Calculated shear modulus and lattice parameter b of crystals of space group P1 that contain nitrogen

The table below lists the shear modulus and lattice parameter b of 6 crystals of space group P1 that contain nitrogen, all calculated with SevenNet-0+D3(BJ) in SevenNet 0.13.0.

| crystal | shear modulus (GPa) | b (Å) |
|---|---|---|
| Zn4Si3GeN8 | 98.98 | 5.2971 |
| Mg4Hf2SiSnN8 | 56.88 | 5.8380 |
| Mg4Zr2SiSnN8 | 52.34 | 5.8805 |
| SiGe3N4O2 | 59.62 | 5.4153 |
| Cd4Si3GeN8 | 73.69 | 5.4510 |
| Mg4Si3GeN8 | 88.67 | 5.3336 |

On the whole, the shear modulus runs against the lattice parameter b, with crystals of larger lattice parameter b mostly showing a lower shear modulus. The trend does not hold for every pair. For Cd4Si3GeN8 the lattice parameter b is 5.4510 Å, larger than the 5.4153 Å of SiGe3N4O2, but the shear modulus of Cd4Si3GeN8 is 73.69 GPa, which is higher than the 59.62 GPa found for SiGe3N4O2. Of the crystals listed, Zn4Si3GeN8 has the highest shear modulus (98.98 GPa), while the lowest shear modulus belongs to Mg4Zr2SiSnN8 (52.34 GPa).